**The minimum direct gaps of crystals that contain hafnium from calculation**

This table holds calculated minimum direct gaps for 6 crystals that contain hafnium. The calculations used rev-vdW-DF2 and were run in Quantum ESPRESSO. For the structures, I used the result of a relaxation with PBE done before these runs. The mean atomic mass in the table is not a result of the calculations. It follows from the formula of each crystal.

| crystal | structure | minimum direct gap (eV) | mean atomic mass (u) |
|---|---|---|---|
| ZrHfO4 | P-4m2 | 4.348 | 56 |
| ZrHfO4 | Pc | 4.216 | 56 |
| ZrHfO4 | Pmmn | 4.195 | 56 |
| ZrHfO4 | Cmmm | 3.574 | 56 |
| HfSnO4 | P2/c | 3.094 | 60 |
| HfO2 | P4_2/nmc | 4.768 | 70 |

The largest minimum direct gap in the table belongs to HfO2 (4.768 eV), the smallest to HfSnO4 (3.094 eV). In this table, the minimum direct gap and the mean atomic mass show no clear relation.